Calculated density, band gap, volume per atom and effective electron mass for crystals that contain nitrogen

Below, the density, band gap, volume per atom and effective electron mass are listed for 9 crystals that contain nitrogen. These values were obtained from calculations with r2SCAN+D4 in the unnamed plane-wave code.

| crystal | density (g/cm³) | band gap (eV) | volume per atom (Å³) | electron mass (mₑ) |
|---|---|---|---|---|
| B2PN (Pmn2_1) | 3.221 | 0.533 | 8.58 | 0.62 |
| B2PN (Amm2) | 2.191 | 1.146 | 12.62 | 0.48 |
| CaMg5N4 (C2) | 2.824 | 1.676 | 12.80 | 0.21 |
| Sr2NF (Fd-3m) | 4.625 | 1.765 | 18.69 | 0.40 |
| B3P2N (Cmc2_1) | 3.165 | 1.859 | 9.48 | 0.36 |
| SeC2S2N2 (Pnma) | 2.386 | 2.381 | 19.40 | 0.79 |
| LiH2N (I-4) | 1.239 | 3.946 | 7.69 | 0.56 |
| H4CSN2 (P2_1/c) | 1.365 | 4.694 | 11.57 | 1.08 |
| H4NF (P6_3mc) | 1.019 | 6.581 | 10.06 | 0.63 |

A tendency can be seen for the density to be lower where the band gap is larger. This does not hold for B3P2N and B2PN (Amm2). The band gap of B3P2N is larger (1.859 eV against 1.146 eV), but its density is higher, at 3.165 g/cm³ against 2.191 g/cm³. Of all crystals listed, H4NF has the largest band gap, at 6.581 eV, and B2PN (Pmn2_1) the smallest, at 0.533 eV. For the 3 crystals that contain hydrogen, the mean band gap is 5.074 eV. For the remaining ones, it is 1.560 eV.